### Table: change in volume per atom and distance to the site's neighbours for point defects in crystals that contain selenium

Below are 14 point defects in crystals that contain selenium with their change in volume per atom and distance to the site's neighbours, each calculated in SevenNet using SevenNet-0+D3(BJ).

| crystal | crystal structure | defect | change in volume (%) | mean distance to neighbours (Å) |
|---|---|---|---|---|
| Hf3Se2S4 | Cm | Bi-doped, cell of 27 atoms | 4.435 | 3.0209 |
| ZrHfSe3S | P3m1 | Te-doped, cell of 24 atoms | 1.613 | 2.8623 |
| MoSe2 | P6_3/mmc | Sb-doped, cell of 24 atoms | 1.610 | 2.6953 |
| TiSnSe4 | P3m1 | Bi-doped, cell of 24 atoms | 1.074 | 2.8205 |
| In2SeS | P-6m2 | Te-doped, cell of 32 atoms | 1.053 | 2.8088 |
| Ga4TeSe2S | P3m1 | Sn-doped, cell of 32 atoms | 0.328 | 2.7603 |
| Mo2Te2SeS | P3m1 | 12.5% Sb | −0.375 | 2.7158 |
| ZrHf2Se6 | P-3m1 | 4.17% P | −0.410 | 2.5803 |
| W2TeSe3 | P3m1 | As-doped, cell of 24 atoms | −0.611 | 2.5209 |
| Mo4Te3Se2S3 | Cm | 12.5% P | −0.624 | 2.4367 |
| InSe | P6_3/mmc | Zr-doped, cell of 32 atoms | −0.806 | 2.6261 |
| BiSbSe3 | R3m | 14.3% Cd, −0.5% biaxial strain in the (0001) plane | −0.992 | 2.8698 |
| GaIn3Se4 | P3m1 | 8.33% Ge | −1.515 | 2.5064 |
| Ga8Se5S3 | P3m1 | 12.5% Si | −1.611 | 2.4244 |

Sorting by distance to the site's neighbours roughly sorts by change in volume per atom too: the larger the distance to the site's neighbours, the larger the change in volume per atom, on the whole. Compare BiSbSe3 with 14.3% Cd with Sb-doped MoSe2: the distance to the site's neighbours of BiSbSe3 with 14.3% Cd is larger at 2.8698 Å (against 2.6953 Å), but its change in volume per atom of −0.992 % is smaller than the 1.610 % of Sb-doped MoSe2.

The crystals Te-doped ZrHfSe3S and BiSbSe3 with 14.3% Cd have nearly the same distance to the site's neighbours, 2.8623 Å and 2.8698 Å, but clearly different changes in volume per atom, 1.613 % and −0.992 %. Splitting the table gives a mean change in volume per atom of 1.879 % for the 3 crystals that contain hafnium and −0.224 % for the rest.